### Values of lattice parameter a, density and band gap across crystals of space group P4mm

Using CP2K at the PBE+D3 level, we calculated the lattice parameter a, density and band gap of 8 crystals of space group P4mm. The table summarizes the results. Calculations of this kind do not establish whether all of these crystals can be synthesised, and some exist only on paper.

```json
[
  {"crystal": "Ca2SnPbF8", "a (Å)": 4.414, "density (g/cm³)": 4.8, "band gap (eV)": 3.476},
  {"crystal": "ZnCd2SnO4", "a (Å)": 4.024, "density (g/cm³)": 6.4, "band gap (eV)": 0.000},
  {"crystal": "Cd2CuSnO4", "a (Å)": 3.928, "density (g/cm³)": 6.6, "band gap (eV)": 0.000},
  {"crystal": "ZnSnO2", "a (Å)": 3.913, "density (g/cm³)": 5.3, "band gap (eV)": 1.522},
  {"crystal": "Zn2CdSnO4", "a (Å)": 3.968, "density (g/cm³)": 5.8, "band gap (eV)": 0.000},
  {"crystal": "SnPbO2", "a (Å)": 3.982, "density (g/cm³)": 7.5, "band gap (eV)": 0.716},
  {"crystal": "CuSnO2", "a (Å)": 3.886, "density (g/cm³)": 5.6, "band gap (eV)": 0.000},
  {"crystal": "SrCa2SnF8", "a (Å)": 4.480, "density (g/cm³)": 3.8, "band gap (eV)": 3.751}
]
```

Among these crystals, the density of SnPbO2 is highest, at 7.5 g/cm³. That of SrCa2SnF8 is lowest, at 3.8 g/cm³. A higher density mostly goes with a smaller band gap. The trend does not hold for SnPbO2 and Zn2CdSnO4. Although the density of SnPbO2 is higher (7.5 g/cm³ versus 5.8 g/cm³), its band gap, 0.716 eV, is larger than that of Zn2CdSnO4, 0.000 eV.